I ran PBEsol calculations in the unnamed code on 10 crystals that contain copper, and the table below collects their density and c-axis phonon-limited resistivity at 300 K.

```json
[
  {"crystal": "Ta2CuIr (I4/mmm)", "density (g/cm³)": 17.01, "c-axis phonon-limited resistivity at 300 K (μΩ cm)": 22.52},
  {"crystal": "Al3Cu2Ru (P4/mmm)", "density (g/cm³)": 6.57, "c-axis phonon-limited resistivity at 300 K (μΩ cm)": 9.67},
  {"crystal": "NiCu2Pt (P4/mmm)", "density (g/cm³)": 13.09, "c-axis phonon-limited resistivity at 300 K (μΩ cm)": 7.13},
  {"crystal": "Nb4Cu3 (P6/mmm)", "density (g/cm³)": 8.97, "c-axis phonon-limited resistivity at 300 K (μΩ cm)": 23.83},
  {"crystal": "Al4CuRh (I422)", "density (g/cm³)": 5.11, "c-axis phonon-limited resistivity at 300 K (μΩ cm)": 22.89},
  {"crystal": "Al3Cu (I4/mmm)", "density (g/cm³)": 4.06, "c-axis phonon-limited resistivity at 300 K (μΩ cm)": 5.31},
  {"crystal": "LaCu5 (P6/mmm)", "density (g/cm³)": 8.34, "c-axis phonon-limited resistivity at 300 K (μΩ cm)": 14.22},
  {"crystal": "CuPtIrRu (P4mm)", "density (g/cm³)": 16.97, "c-axis phonon-limited resistivity at 300 K (μΩ cm)": 9.00},
  {"crystal": "AlCu3 (P4/mmm)", "density (g/cm³)": 7.55, "c-axis phonon-limited resistivity at 300 K (μΩ cm)": 3.90},
  {"crystal": "InCuAuSb (P3m1)", "density (g/cm³)": 10.18, "c-axis phonon-limited resistivity at 300 K (μΩ cm)": 12.98}
]
```

There is no evident trend connecting the density with the c-axis phonon-limited resistivity at 300 K in these data. The crystals that contain aluminium, 4 in number, average 5.82 g/cm³ in density, while the rest average 12.43 g/cm³. The highest density in the table belongs to Ta2CuIr, at 17.01 g/cm³, and the lowest to Al3Cu, at 4.06 g/cm³. For Ta2CuIr and CuPtIrRu, a near match in density (17.01 g/cm³, 16.97 g/cm³) comes with a clear gap in c-axis phonon-limited resistivity at 300 K (22.52 μΩ cm, 9.00 μΩ cm).